Record of density of states near the Fermi level and work function for films with (110) faces

Calculated values of density of states near the Fermi level and work function for 19 films with (110) faces are given below. All runs used PBEsol in the unnamed plane-wave code.

```
crystal             crystal structure                     film  DOS within 0.2 eV of the Fermi level (states/eV per atom)  work function (eV)
ZrTi2N2O(110)                    I4mm                   10.9 Å                                                       0.42                2.46
YCu(110)                    CsCl type                   14.5 Å                                                       0.75                3.27
Ti5Te2Se2(110)                   C2/m                   10.0 Å                                                       0.98                3.59
TaVC2(110)                     P4/mmm                    4.3 Å                                                       0.48                3.66
LaPt2Si2(110)                  P4/nmm                    8.5 Å                                                       0.33                4.06
LiPb(110)                           –  10 Å, Pb at the surface                                                       0.47                4.15
In2Te(110)                          –  12 Å, In at the surface                                                       0.36                4.22
YPt2Ge2(110)                   P4/nmm                    6.3 Å                                                       0.68                4.29
Al5Cu3Ru2(110)                   C2/m                   15.9 Å                                                       0.40                4.53
Nb2Au3(110)                    I4/mmm                    6.1 Å                                                       0.82                4.55
Ta3WMo2(110)                   P4/mmm                    9.0 Å                                                       0.86                4.72
AlNiCu2(110)                    F-43m                    8.1 Å                                                       0.41                4.86
IrRuSi2(110)                   P4/mmm                   14.8 Å                                                       0.46                4.90
AgAu5(110)                          –   8 Å, Au at the surface                                                       0.31                4.93
CoSi2(110)                   fluorite                    7.5 Å                                                       0.63                5.03
AlIr(110)                   CsCl type                    4.2 Å                                                       0.75                5.09
MnFeCo2Ni2Pt2(110)                  –   8 Å, Fe at the surface                                                       1.03                5.18
NiAuPd2(110)                        –   8 Å, Au at the surface                                                       1.38                5.36
IrO2(110)                    I4_1/amd                    8.2 Å                                                       0.59                6.16
```

The density of states near the Fermi level was highest for NiAuPd2(110) (1.38 states/eV per atom) and lowest for AgAu5(110) (0.31 states/eV per atom). The density of states near the Fermi level and the work function did not follow each other in any clear way here. Mean density of states near the Fermi level: 0.94 states/eV per atom for the 3 crystals that contain nickel, 0.58 states/eV per atom for the others.